# Calculated minimum direct gap, effective electron mass and formation energy of crystals of three elements

The following table gathers calculated values of the minimum direct gap, effective electron mass and formation energy for 11 crystals of three elements. All of them come from r2SCAN calculations carried out in GPAW 26.7.0.

```json
[
  {"crystal": "Ag3BiS3", "structure": "R3c", "minimum direct gap (eV)": 1.621, "electron mass (mₑ)": 0.4, "formation energy (eV/atom)": -0.2310},
  {"crystal": "AlTlTe2", "structure": "I4/mcm", "minimum direct gap (eV)": 0.920, "electron mass (mₑ)": 0.4, "formation energy (eV/atom)": -0.5609},
  {"crystal": "Si3Ge3N8", "structure": "Cc", "minimum direct gap (eV)": 4.166, "electron mass (mₑ)": 0.4, "formation energy (eV/atom)": -0.6810},
  {"crystal": "Li2HgI4", "structure": "I-4", "minimum direct gap (eV)": 2.526, "electron mass (mₑ)": 0.5, "formation energy (eV/atom)": -1.0970},
  {"crystal": "CsSnI3", "structure": "cubic perovskite", "minimum direct gap (eV)": 0.490, "electron mass (mₑ)": 0.1, "formation energy (eV/atom)": -1.1959},
  {"crystal": "BaTiS3", "structure": "P3m1", "minimum direct gap (eV)": 1.021, "electron mass (mₑ)": 1.0, "formation energy (eV/atom)": -1.5708},
  {"crystal": "TiWO5", "structure": "I4mm", "minimum direct gap (eV)": 1.091, "electron mass (mₑ)": 0.4, "formation energy (eV/atom)": -2.5520},
  {"crystal": "TiSiO4", "structure": "F-43m", "minimum direct gap (eV)": 4.791, "electron mass (mₑ)": 3.9, "formation energy (eV/atom)": -3.0315},
  {"crystal": "HfNb2O6", "structure": "P4_2/mnm", "minimum direct gap (eV)": 0.363, "electron mass (mₑ)": 0.8, "formation energy (eV/atom)": -3.0671},
  {"crystal": "KBaF3", "structure": "cubic perovskite", "minimum direct gap (eV)": 5.314, "electron mass (mₑ)": 0.7, "formation energy (eV/atom)": -3.1660},
  {"crystal": "Zr3SiO8", "structure": "Amm2", "minimum direct gap (eV)": 4.116, "electron mass (mₑ)": 1.4, "formation energy (eV/atom)": -3.3067}
]
```

Crystals with a larger effective electron mass mostly show a lower formation energy, even if a few do not follow this pattern. The tendency breaks down for Ag3BiS3 and CsSnI3: Ag3BiS3 has the larger effective electron mass of the two (0.4 mₑ against 0.1 mₑ), yet its formation energy (-0.2310 eV/atom) is higher than that of CsSnI3 (-1.1959 eV/atom). In this set, no crystal exceeds TiSiO4 in effective electron mass (3.9 mₑ), and none falls below CsSnI3 (0.1 mₑ). Averaged over the 3 crystals that contain silicon, the effective electron mass is 1.9 mₑ, compared with 0.5 mₑ for the remaining ones.